## Rhodium-doped crystals: change in volume per atom and substitution energy

The table lists change in volume per atom and substitution energy for 9 rhodium-doped crystals. All values were calculated with HSE06 in the unnamed code.

```
crystal    crystal structure                      defect  change in volume (%)  substitution energy (eV)
MoN                 P6_3/mmc  Rh-doped, cell of 32 atoms                  0.54                      2.16
Ga2O3                   C2/m  Rh-doped, cell of 30 atoms                  0.65                      2.54
LiLa2FeO6                R-3  Rh-doped, cell of 40 atoms                  1.68                      2.08
SrTiO3                I4/mcm  Rh-doped, cell of 40 atoms                 -1.08                      8.04
GeO2                P4_2/mnm  Rh-doped, cell of 48 atoms                  0.69                      2.96
SnS                     Pnma  Rh-doped, cell of 32 atoms                 -2.28                      0.86
WN                   WC type  Rh-doped, cell of 36 atoms                  0.60                     -0.80
CoSn2                 I4/mcm  Rh-doped, cell of 24 atoms                  1.31                     -2.02
Si3N4                 P6_3/m  Rh-doped, cell of 42 atoms                  1.21                      7.26
```

The change in volume per atom and the substitution energy vary independently of each other in this set, as far as can be seen. All defects are taken as neutral, with energies referred to exchange of atoms with the pure elements.